Table of ionisation energy and mean nearest-neighbour distance for films with (101) faces that contain nitrogen

The following table holds the ionisation energy and mean nearest-neighbour distance of 6 films with (101) faces that contain nitrogen. The values come from calculations in Quantum ESPRESSO with PBEsol.

```
crystal          crystal structure                     film  ionisation energy (eV)  mean nearest-neighbour distance (Å)
KLi3Mg4N4(101)                   –   12 Å, K at the surface                   1.472                                 2.14
Li3Mg4CuN4(101)                  –  12 Å, Cu at the surface                   3.492                                 1.99
LiMgN(101)                       –  12 Å, Li at the surface                   3.270                                 2.09
Hf2N2O(101)                 I4/mmm                    7.4 Å                   5.062                                 2.00
Li3Mg4AgN4(101)                  –  12 Å, Ag at the surface                   3.201                                 2.11
ScAlN2(101)               I4_1/amd                    7.7 Å                   3.413                                 1.97
```

As a tendency, the crystals with the larger mean nearest-neighbour distances have the lower ionisation energies. Compared with ScAlN2(101), Hf2N2O(101) has a larger mean nearest-neighbour distance (2.00 Å against 1.97 Å) but an ionisation energy that is higher (5.062 eV against 3.413 eV). This pair runs against the tendency. Of all entries, Hf2N2O(101) has the highest ionisation energy (5.062 eV) and KLi3Mg4N4(101) the lowest ionisation energy (1.472 eV).